The table below lists the Debye temperature, lattice parameter a and shear modulus of 9 crystals of space group P-4m2 that contain germanium, all calculated with PBEsol in the unnamed plane-wave code.

\begin{tabular}{lrrr}
\hline
crystal & elastic Debye temperature (K) & a (Å) & shear modulus (GPa) \\
\hline
GePb2C & 144 & 4.0127 & 13.05 \\
Ge3Pb & 222 & 4.2184 & 26.40 \\
Ge3Sn & 288 & 4.1665 & 36.00 \\
GeSn2C & 295 & 3.9098 & 38.60 \\
SiGe3 & 398 & 3.9666 & 53.21 \\
Si3Ge & 520 & 3.8792 & 59.23 \\
Ti2Pt2SiGe & 348 & 4.1561 & 68.89 \\
WGeC2 & 408 & 3.2372 & 74.82 \\
Nb5MnGe2 & 436 & 5.0290 & 94.99 \\
\hline
\end{tabular}

As a general pattern, the shear modulus tends to be higher where the Debye temperature is higher. Some crystals may not follow it. Looking closely, Si3Ge and WGeC2 do not fit the pattern. The Debye temperature is 520 K for Si3Ge and 408 K for WGeC2, while the shear modulus is 59.23 GPa for Si3Ge and 74.82 GPa for WGeC2, so the shear modulus of Si3Ge is lower. Among these crystals, Nb5MnGe2 has the highest shear modulus (94.99 GPa). The lowest value, 13.05 GPa, is found for GePb2C.